For 6 crystals that contain gallium we tabulate the isotopically pure lattice thermal conductivity at 300 K, mean nearest-neighbour distance, Debye temperature and maximum zone-centre phonon frequency without LO shift. These are computed results, obtained with PBEsol using the unnamed plane-wave code.

| crystal | lattice thermal conductivity at 300 K, single isotopes (W/(m K)) | mean nearest-neighbour distance (Å) | elastic Debye temperature (K) | max. phonon at Γ, no LO shift (cm⁻¹) |
|---|---|---|---|---|
| Ga2In3N5 (Imm2) | 60 | 2.01 | 445.80 | 643 |
| GaInO3 (R32) | 9 | 2.03 | 491.48 | 622 |
| Ga5AsP4 (Imm2) | 44 | 2.36 | 409.50 | 379 |
| Ga6Sb2AsP3 (P3m1) | 17 | 2.42 | 331.17 | 358 |
| Ga5Sb3P2 (R3m) | 15 | 2.47 | 300.55 | 349 |
| AlGaInSb3 (P3m1) | 13 | 2.68 | 234.58 | 312 |

As a general trend, a crystal with a larger mean nearest-neighbour distance tends to have a lower Debye temperature. One case running against this is GaInO3, whose mean nearest-neighbour distance (2.03 Å) exceeds that of Ga2In3N5 (2.01 Å) while its Debye temperature (491.48 K) is higher than that of Ga2In3N5 (445.80 K). For the Debye temperature, the extremes are GaInO3 (491.48 K) and AlGaInSb3 (234.58 K), the former being the highest and the latter the lowest.